# Crystals that contain indium: density and volume per atom

For 7 crystals that contain indium we ran PBE+D3 calculations in CP2K. The table shows the resulting density and volume per atom. The mean atomic mass does not come out of the calculations but follows from the chemical formula.

| crystal | mean atomic mass (u) | density (g/cm³) | volume per atom (Å³) |
|---|---|---|---|
| In5Sb4P (R3m) | 109 | 5.364 | 33.81 |
| SrLiIn3P4 (P-43m) | 63 | 3.915 | 26.53 |
| InCuSe2 (I-42d) | 84 | 5.657 | 24.68 |
| GaInP2 (P3m1) | 62 | 4.391 | 23.30 |
| MgInAg2 (Heusler) | 89 | 7.600 | 19.38 |
| Ga2InBiO6 (R3) | 56 | 7.482 | 12.41 |
| AlIn3O6 (R3) | 47 | 6.515 | 11.91 |

If you compare pairs of crystals, the one with the higher mean atomic mass mostly also has the larger volume per atom. Compare MgInAg2 with SrLiIn3P4: MgInAg2 has a higher mean atomic mass (89 u versus 63 u), and still its volume per atom of 19.38 Å³ is smaller than the 26.53 Å³ of SrLiIn3P4. Among these crystals, In5Sb4P has the largest volume per atom (33.81 Å³) and AlIn3O6 the smallest (11.91 Å³).